Calculations with PET-OMAD-S, carried out in UPET, give the change in volume per atom and distance to the site's neighbours of the 9 point defects in crystals that contain indium listed below.

| crystal | crystal structure | defect | change in volume (%) | mean distance to neighbours (Å) |
|---|---|---|---|---|
| Al2InN3 | P3m1 | Ge-doped, cell of 36 atoms | 0.94 | 1.92 |
| In6AsN5 | R3 | 8.33% Ti | -2.13 | 1.97 |
| Ga2InAsP2 | P3m1 | 12.5% Si | 0.63 | 2.44 |
| Ca2InN | Cmcm | 12.5% C | 0.96 | 2.49 |
| CaIn2 | P6_3/mmc | 25% Ga, −2.4% biaxial strain in the (0001) plane | -2.42 | 2.95 |
| InCuSe2 | R3m | 7.14% I | 2.02 | 2.97 |
| AlInCu | Amm2 | 25% Hg | -0.69 | 3.05 |
| InBi | P4/nmm | 12.5% Sn | -1.55 | 3.15 |
| Mg5In | P-62m | Sn-doped, cell of 36 atoms | 0.23 | 3.16 |

Here, change in volume per atom and distance to the site's neighbours vary without any clear connection between them. With 2.02 %, InCuSe2 with 7.14% I shows the largest change in volume per atom of the set, whereas CaIn2 with 25% Ga, at -2.42 %, shows the smallest change in volume per atom.